We run GPAW with PBEsol on 9 films that contain manganese and report their calculated surface energy and maximum atomic spin moment in the table.

```
crystal         crystal structure    film  surface energy (J/m²)  max. spin moment of an atom (μB)
NbMnP(010)                   Pnma   3.6 Å                    2.8                              1.53
MnAlGe(100)                P4/nmm   3.8 Å                    1.7                              2.76
Mn2BiAs(11-20)              P-6m2   3.8 Å                    0.7                              3.03
Mn2CoPd(110)               P4/mmm   8.3 Å                    2.2                              3.56
MnPdGe(10-10)               P-62m   4.1 Å                    1.6                              3.65
Mn2Cu3(100)                  C2/m  11.0 Å                    2.1                              3.66
MnAu2(001)                 I4/mmm   4.3 Å                    1.4                              4.01
KMnCuS2(100)                I-4m2   7.8 Å                    0.5                              4.05
MnZnSe2(10-10)              P-3m1   9.8 Å                    0.5                              4.06
```

Crystals with a higher surface energy mostly have a smaller maximum atomic spin moment. Mn2Cu3(100) and Mn2BiAs(11-20) run against this tendency: Mn2Cu3(100) has the higher surface energy of the two (2.1 J/m² against 0.7 J/m²), yet its maximum atomic spin moment, 3.66 μB, is larger than that of Mn2BiAs(11-20), 3.03 μB. A similar exception appears for Mn2CoPd(110) and MnAlGe(100): the surface energy of Mn2CoPd(110) is higher than that of MnAlGe(100) (2.2 J/m² against 1.7 J/m²), but the maximum atomic spin moment of Mn2CoPd(110) is larger (3.56 μB against 2.76 μB).